The table lists volumes per atom for 18 crystals of space group R3m, calculated at the PET-MAD-S 1.6 level with UPET 0.3.1. The mean atomic mass is not a calculated result but follows from the formula.

```
crystal      volume per atom (Å³)  mean atomic mass (u)
TaMoCN                       10.8                 75.73
VAlC2                        11.8                 25.49
GaBSbN                       15.2                 54.08
GeSn6C9                      15.2                 55.81
Si7C                         17.6                 26.08
Si3Ge2                       21.1                 45.90
SrAg4SbP                     21.9                 95.98
AlGa3As3P                    22.2                 61.49
ZnGeAs2                      22.8                 71.96
CuBiS2                       23.7                 84.16
Al2In3As5                    26.1                 77.30
WSiSn2O8                     26.3                 48.11
CuBiSe2                      27.2                107.62
Al4Ga4Sb7As                  28.4                 82.13
Tl3SbS3                      29.1                118.73
Ga2In2Sb3P                   29.8                 95.67
LiTlIBr                      31.1                104.53
CuBiTe2                      33.1                131.93
```

- CuBiTe2 has the largest volume per atom (33.1 Å³), TaMoCN the smallest (10.8 Å³).
- Where the volume per atom is larger, the mean atomic mass is usually higher too.
- One departure: Si3Ge2 exceeds TaMoCN in volume per atom (21.1 Å³ against 10.8 Å³), while its mean atomic mass of 45.90 u is lower than the 75.73 u of TaMoCN.
- Replacing one element by its heavier group neighbours raises the volume per atom each time: CuBiS2 23.7 Å³, CuBiSe2 27.2 Å³, CuBiTe2 33.1 Å³.
- The mean volume per atom is 13.9 Å³ for the 4 crystals that contain carbon and 25.6 Å³ for all others.